Point defects in crystals that contain aluminium: calculated maximum atomic spin moment and maximum gap near the Fermi level

Using CP2K at the PBEsol level, we calculated the maximum atomic spin moment and maximum gap near the Fermi level of 11 point defects in crystals that contain aluminium. The results are tabulated below. Before these calculations, all structures had been relaxed with PBE.

| crystal | crystal structure | defect | max. spin moment of an atom (μB) | max. gap near the Fermi level (eV) |
|---|---|---|---|---|
| MnAl2O4 | spinel | Ga-doped, cell of 28 atoms | 4.756 | 1.873 |
| Al2O3 | Pnnm | 8.33% P | 0.856 | 0.822 |
| Al5AsP4 | I-4 | Al-on-As antisite, cell of 40 atoms | 0.748 | 0.410 |
| NbAlPb2O6 | Pmm2 | 8.33% N | 0.732 | 0.632 |
| TaNbAl2N4O2 | P1 | 6.25% C | 0.727 | 1.353 |
| AlGaIn2N4 | Pm | Ga vacancy, cell of 31 atoms | 0.718 | 0.412 |
| YAl3N4 | P3m1 | C-doped, cell of 32 atoms | 0.568 | 1.566 |
| ScAl2GaO6 | R3 | Al vacancy (site 1 of 2), cell of 39 atoms | 0.462 | 3.631 |
| AlSb | Cmc2_1 | Sb vacancy, +1.2% biaxial strain in the (11-20) plane, cell of 31 atoms | 0.450 | 0.402 |
| ScAlGa2O6 | R3 | Al vacancy, cell of 39 atoms | 0.335 | 3.700 |
| AlIn3O6 | R3 | Zn-doped, cell of 40 atoms | 0.126 | 1.164 |

In this table, the maximum atomic spin moment and the maximum gap near the Fermi level show no clear relationship. In terms of maximum atomic spin moment, the extremes are Ga-doped MnAl2O4 (4.756 μB) and Zn-doped AlIn3O6 (0.126 μB).